In this example, GPAW and LDA were used to calculate the minimum direct gaps for 6 crystals of space group P4/nmm, and the results are collected in the table below. Before these calculations, the crystal structures had been relaxed with r2SCAN+D3(BJ). Only the mean atomic mass is not calculated here. It is simply derived from the formula of each crystal.

```
crystal  minimum direct gap (eV)  mean atomic mass (u)
SrBiS2F                    0.646                 75.94
SrCaBr4                    3.268                 74.55
BaPbF4                     3.978                 70.09
SrPbF4                     4.069                 61.80
BaSnF4                     3.464                 55.34
CaPbF4                     4.090                 53.88
```

As a general pattern, the mean atomic mass tends to be lower where the minimum direct gap is larger. Some crystals may not follow it. Looking closely, BaPbF4 and BaSnF4 do not fit the pattern. The minimum direct gap is 3.978 eV for BaPbF4 and 3.464 eV for BaSnF4, while the mean atomic mass is 70.09 u for BaPbF4 and 55.34 u for BaSnF4, so the mean atomic mass of BaPbF4 is higher.

A quick scan shows that the minimum direct gap ranges from 0.646 eV for SrBiS2F up to 4.090 eV for CaPbF4. The 3 crystals that contain lead have a mean minimum direct gap of 4.046 eV. For the others, the mean is 2.459 eV.